Calculations with HSE06 in the unnamed plane-wave code supplied the band gaps shown here for 8 crystals of space group P2/c that contain oxygen. All crystal structures had been relaxed with PBE before these calculations. Unlike the other columns, the mean atomic mass comes directly from the formula, not from calculation.

| crystal | band gap (eV) | mean atomic mass (u) |
|---|---|---|
| ZrTiO4 | 4.33 | 33.85 |
| HfSnO4 | 4.86 | 60.20 |
| ScNbO4 | 5.07 | 33.64 |
| HfTiO4 | 4.43 | 48.39 |
| MgWO4 | 4.75 | 45.36 |
| ScTaO4 | 5.71 | 48.32 |
| ZrSiO4 | 5.14 | 30.55 |
| ZrHfO4 | 5.76 | 55.62 |

Values of band gap range from 4.33 eV for ZrTiO4 up to 5.76 eV for ZrHfO4. No clear relation between mean atomic mass and band gap appears in this table. HfTiO4 and ScTaO4 have nearly the same mean atomic mass (48.39 u and 48.32 u) but clearly different band gap: 4.43 eV against 5.71 eV.